This table gives 17 crystals of three elements with their minimum optical phonon frequency, volume per atom and maximum zone-centre phonon frequency without LO shift, calculated in UPET 0.3.1 with PET-OMat-S+D3(BJ). The mean atomic mass is fixed by the formula and is not a result of the runs.

```
crystal,structure,min. optical phonon at Γ (cm⁻¹),mean atomic mass (u),volume per atom (Å³),"max. phonon at Γ, no LO shift (cm⁻¹)"
Li8PbO6,R-3,168,24,9.0,638.82
ZrNiSn,half-Heusler,203,90,18.6,234.40
IrSbTe,Pca2_1,91,147,21.9,213.15
NaInSe2,R-3m,95,74,23.6,205.07
Li5PH2,P4/mmm,254,8,12.3,928.40
Mg3ZnTe4,P-43m,46,81,31.8,278.90
W4TeSe7,Cm,21,118,20.6,300.81
CaCdI4,P2/m,41,110,37.4,202.38
ScAgI4,P2/m,34,110,33.8,232.24
NbAlO4,I-4m2,168,31,11.7,701.21
Sb4Te5Se,C2/m,45,120,30.8,173.36
ZrPCl,P3m1,126,53,22.7,352.56
Ga2In3P5,C2,79,64,23.2,365.45
Ga8Se5S3,P3m1,14,66,23.3,326.25
TaNbP2,Imm2,163,84,15.5,398.41
As3PTe6,Pm,46,102,26.6,258.71
Li2HCl,R-3m,226,13,12.3,800.16
```

A larger volume per atom generally goes with a lower maximum zone-centre phonon frequency without LO shift here, though not in every case. One exception: the volume per atom of Mg3ZnTe4 is larger than that of IrSbTe, 31.8 Å³ against 21.9 Å³, yet its maximum zone-centre phonon frequency without LO shift, 278.90 cm⁻¹, is higher than 213.15 cm⁻¹. Crystals that contain lithium (3 of them) average 11.2 Å³ in volume per atom. The others average 24.4 Å³.